Here we look at 7 crystals of four elements. Their net spin moment per atom and volume per atom were calculated with PBEsol, using VASP 6.6.1, and are collected in the table.

```
crystal              net moment per atom (μB)  volume per atom (Å³)
Cs2KCrF6 (Fm-3m)                          0.3                 17.87
CoAg5Pd3Sn3 (P3m1)                        0.2                 16.76
Sr3LiIrO6 (R-3c)                          0.2                 13.37
MnFeNi2Pt4 (I4/mmm)                       1.2                 13.27
AlInFe2Co4 (R-3m)                         1.3                 11.94
La3YFe4O12 (Im-3m)                        0.5                 10.88
ZrTi2CrN4 (P2/m)                          0.2                  9.75
```

Knowing the volume per atom of a crystal here tells us little about its net spin moment per atom. Compare Sr3LiIrO6 with MnFeNi2Pt4. Their volumes per atom are almost equal, 13.37 Å³ and 13.27 Å³, while their net spin moments per atom differ clearly: 0.2 μB against 1.2 μB.

Whether all of these crystals can be made is not something such calculations reveal. Some have only been studied on paper.